# Density of states near the Fermi level, change in volume per atom and distance to the site's neighbours of point defects in crystals that contain copper

For 11 point defects in crystals that contain copper, the density of states near the Fermi level, change in volume per atom and distance to the site's neighbours given below were obtained from r2SCAN calculations carried out in VASP.

| crystal | crystal structure | defect | DOS within 0.4 eV of the Fermi level (states/eV per atom) | change in volume (%) | mean distance to neighbours (Å) |
|---|---|---|---|---|---|
| Ca2Cu6P5 | I4/mmm | Cd-doped, cell of 26 atoms | 0.233 | 0.208 | 3.029 |
| Cu3Sn | P6_3/mmc | 16.7% Pb | 0.252 | 1.227 | 2.808 |
| Li6AlCu | P-6m2 | 5.56% Ag | 0.343 | -1.542 | 2.787 |
| NiCuSb2 | P-3m1 | 11.1% Al | 0.378 | 1.937 | 2.714 |
| MgAl2Cu | Cmcm | 12.5% Li | 0.257 | 0.888 | 2.645 |
| Ga2Cu | P4/mmm | 6.25% Si | 0.251 | -0.273 | 2.634 |
| CuPdP | P-62m | 11.1% S | 0.398 | 1.464 | 2.606 |
| Al4Cu15 | P4/mmm | 25% Zn | 0.285 | -0.207 | 2.573 |
| Al2Cu | I4/mcm | 12.5% V | 0.388 | 1.553 | 2.565 |
| SrCu2As2 | P-3m1 | 8.33% S | 0.625 | -0.637 | 2.459 |
| CuS2 | Pa-3 | 12.5% Se | 0.509 | 2.498 | 2.167 |

The distance to the site's neighbours ranges from 2.167 Å for CuS2 with 12.5% Se to 3.029 Å for Cd-doped Ca2Cu6P5. A larger distance to the site's neighbours is, for most entries, accompanied by a lower density of states near the Fermi level. The trend does not hold for Li6AlCu with 5.56% Ag and Ga2Cu with 6.25% Si. Although the distance to the site's neighbours of Li6AlCu with 5.56% Ag, 2.787 Å, is larger than that of Ga2Cu with 6.25% Si, 2.634 Å, the density of states near the Fermi level of Li6AlCu with 5.56% Ag (0.343 states/eV per atom) is higher than that of Ga2Cu with 6.25% Si (0.251 states/eV per atom).